Crystals that contain niobium: maximum atomic spin moments

This table records the maximum atomic spin moments calculated for 8 crystals that contain niobium. FLEUR was used with LDA throughout. The geometries used here came from an earlier relaxation with r2SCAN. No calculation was needed for the mean atomic mass, which followed from the formula.

| crystal | structure | max. spin moment of an atom (μB) | mean atomic mass (u) |
|---|---|---|---|
| ZrHfNbVO8 | I-4 | 1.561 | 45 |
| NbVO4 | P-42_1m | 1.506 | 35 |
| NbCo2Ir | Heusler | 0.917 | 101 |
| TiNbV2O8 | P2/m | 1.109 | 31 |
| NbVO4 | I-4m2 | 1.487 | 35 |
| NbAlCo2 | Heusler | 0.790 | 59 |
| NbCo6Mo | P4/mmm | 0.815 | 68 |
| NbCo2Pt | Heusler | 0.403 | 101 |

Where the mean atomic mass was higher, the maximum atomic spin moment was usually smaller. One counterexample was ZrHfNbVO8, whose mean atomic mass of 45 u was higher than that of TiNbV2O8, at 31 u. Its maximum atomic spin moment, 1.561 μB, was nevertheless larger than the 1.109 μB found for TiNbV2O8. The maximum atomic spin moment ranged from 0.403 μB for NbCo2Pt to 1.561 μB for ZrHfNbVO8.